Calculations with r2SCAN in VASP 6.6.1 give the substitution energy, change in volume per atom and distance to the site's neighbours of the 9 point defects in crystals that contain ruthenium listed in the table below.

```
crystal,crystal structure,defect,substitution energy (eV),change in volume (%),mean distance to neighbours (Å)
RuTe2,Pa-3,"Bi-doped, cell of 24 atoms",1.382,0.7,2.7675
MnRu2Sb,Heusler,"Sc-doped, cell of 32 atoms",-1.697,0.9,2.7281
Ru4AsP,P4mm,"Sn-doped, cell of 24 atoms",1.137,1.9,2.7069
TiNbAl2Ru4,P4/mmm,"Zn-doped, cell of 32 atoms",1.885,0.0,2.6548
AlRu2Mo,Heusler,"Si-doped, cell of 32 atoms",0.706,-0.2,2.5572
YRu2Si2,I4/mmm,"Al-doped, cell of 25 atoms",1.170,1.0,2.4634
RuS2,Pa-3,"As-doped, cell of 24 atoms",1.327,1.4,2.3762
IrRuO4,P-42_1m,"Al-doped, cell of 24 atoms",-4.732,-1.7,1.9111
RuO2,rutile,"N-doped, cell of 24 atoms",2.559,0.3,1.8914
```

If one sorts the table by substitution energy, the change in volume per atom shows no clear pattern along the list. The substitution energy spans a range from -4.732 eV for Al-doped IrRuO4 up to 2.559 eV for N-doped RuO2. Each defect is taken as neutral, and its energy is given for exchange of atoms with the pure elements.